Substitution energy, distance to the site's neighbours and change in volume per atom in point defects in crystals that contain silicon

The following table gives substitution energy, distance to the site's neighbours and change in volume per atom for 10 point defects in crystals that contain silicon. Each value is a calculated one. The method is PET-OMat-S, and the program is UPET.

| crystal | crystal structure | defect | substitution energy (eV) | mean distance to neighbours (Å) | change in volume (%) |
|---|---|---|---|---|---|
| SiGe7 | P3m1 | Sb-doped, cell of 32 atoms | 0.5 | 2.6595 | 1.9 |
| Ta2Si | I4/mcm | Fe-doped, cell of 24 atoms | 1.1 | 2.5841 | −0.3 |
| Si5C | I-4m2 | As-doped, cell of 30 atoms | −1.8 | 2.5097 | 4.2 |
| TiFe4Si3 | P4/mmm | Sn-doped, cell of 32 atoms | 2.8 | 2.4957 | 2.8 |
| SiGe | Imm2 | P-doped, +1.2% biaxial strain in the (110) plane, cell of 32 atoms | 0.1 | 2.3739 | −0.4 |
| CoPdSi4 | P4/mmm | Fe-doped, cell of 24 atoms | −0.1 | 2.3611 | −2.7 |
| CdAg2SiS4 | Pmn2_1 | Se-doped, cell of 32 atoms | 0.3 | 2.2922 | 0.9 |
| MnSiN2 | Pna2_1 | In-doped, cell of 32 atoms | 3.4 | 2.1255 | 2.8 |
| Si3N4 | P31c | Zn-doped, cell of 28 atoms | 6.1 | 1.9395 | 2.7 |
| TaSi5C6 | P3m1 | N-doped, cell of 48 atoms | −1.2 | 1.9350 | −0.6 |

The distance to the site's neighbours and the change in volume per atom appear unrelated in this table. The distance to the site's neighbours of Zn-doped Si3N4 (1.9395 Å) is close to that of N-doped TaSi5C6 (1.9350 Å). The change in volume per atom is not. It is 2.7 % for Zn-doped Si3N4 and −0.6 % for N-doped TaSi5C6. All defects are neutral, and their energies refer to exchange of atoms with the pure elements.